**Crystals of space group P6_3mc: elastic constant C13 and Young's modulus**

For 11 crystals of space group P6_3mc, the elastic constant C13 and Young's modulus were computed at the PET-OMAD-S level in UPET 0.3.1 and are listed here.

| crystal | C13 (GPa) | Young's modulus (GPa) |
|---|---|---|
| NbGaC2 | 95 | 153.46 |
| Mg2Pt3O8 | 87 | 153.00 |
| CdS | 44 | 45.10 |
| HgS | 44 | 37.31 |
| ZnS | 44 | 89.37 |
| LiLaGe | 33 | 75.53 |
| HgZnTe2 | 30 | 40.21 |
| CsSnP | 18 | 42.97 |
| KSnSb | 14 | 31.84 |
| KSnBi | 12 | 27.90 |
| NaCdP | 3 | 46.81 |

The highest elastic constant C13 in the table was found for NbGaC2, at 95 GPa. The lowest elastic constant C13 was that of NaCdP, at 3 GPa. As a tendency, a higher elastic constant C13 went with a higher Young's modulus in this table.

Comparing HgS with NaCdP gave an exception. HgS had a higher elastic constant C13, 44 GPa against 3 GPa, and still a Young's modulus that was lower, 37.31 GPa against 46.81 GPa. Averaged over the 3 crystals that contain tin, the elastic constant C13 was 15 GPa. For the remaining crystals the mean was 48 GPa.